Data for crystals that contain oxygen: density and volume per atom

I used GPAW with LDA to calculate the density and volume per atom of 15 crystals that contain oxygen. The table collects the results. The mean atomic mass is listed for reference and follows from the formula alone.

```
crystal,density (g/cm³),volume per atom (Å³),mean atomic mass (u)
BiBrO (P4/nmm),8.47,19.9,101.6
Ag2O (Pn-3m),7.75,16.6,77.2
PbZrO3 (cubic perovskite),8.23,14.0,69.3
BaTiO3 (P4mm),6.26,12.4,46.6
CdO (rock salt),8.61,12.4,64.2
CuO (zinc blende),6.17,10.7,39.8
HfO2 (fluorite),11.21,10.4,70.2
TiO2 (P4_2/mnm),4.37,10.1,26.6
AlO (CsCl type),3.57,10.0,21.5
RhO2 (fluorite),8.02,9.3,45.0
TiO (WC type),5.77,9.2,31.9
FeO (rock salt),6.51,9.2,35.9
CuO (WC type),7.40,8.9,39.8
CoO (WC type),7.16,8.7,37.5
CoO (rock salt),7.37,8.4,37.5
```

Where the volume per atom is larger, the mean atomic mass tends to be higher too. One deviation concerns TiO2 and CuO (WC type): with 10.1 Å³ against 8.9 Å³, TiO2 has the larger volume per atom, yet its mean atomic mass, 26.6 u, is lower than the 39.8 u of CuO (WC type). I find another exception in AlO versus CoO (WC type). The volume per atom is larger for AlO, 10.0 Å³ against 8.7 Å³, but the mean atomic mass of AlO (21.5 u) is lower than that of CoO (WC type) (37.5 u). The densities here are probably slightly too high, since LDA usually gives volumes slightly smaller than measured.